The table below lists the band gaps of 8 crystals that contain selenium, calculated with HSE03 in the unnamed code. Structural relaxation had been done separately, with PBE+D3(BJ). The mean atomic mass column was taken from the formula, not from the calculations.

| crystal | structure | mean atomic mass (u) | band gap (eV) |
|---|---|---|---|
| Sn2SeS3 | Pm | 68.76 | 1.239 |
| HfPtSe2S2 | P2/m | 99.27 | 0.910 |
| ZnSnSe2 | R3m | 85.51 | 0.656 |
| MoSeS | P3m1 | 68.99 | 0.448 |
| PtSeS | P-6m2 | 102.04 | 0.000 |
| VSeS | P-6m2 | 53.99 | 0.000 |
| NbSeS | P-6m2 | 67.98 | 0.000 |
| TaSeS | P-6m2 | 97.33 | 0.000 |

The band gap did not follow the mean atomic mass in any evident way. Similar mean atomic mass did not mean similar band gap here: Sn2SeS3 and MoSeS had 68.76 u and 68.99 u, but 1.239 eV and 0.448 eV.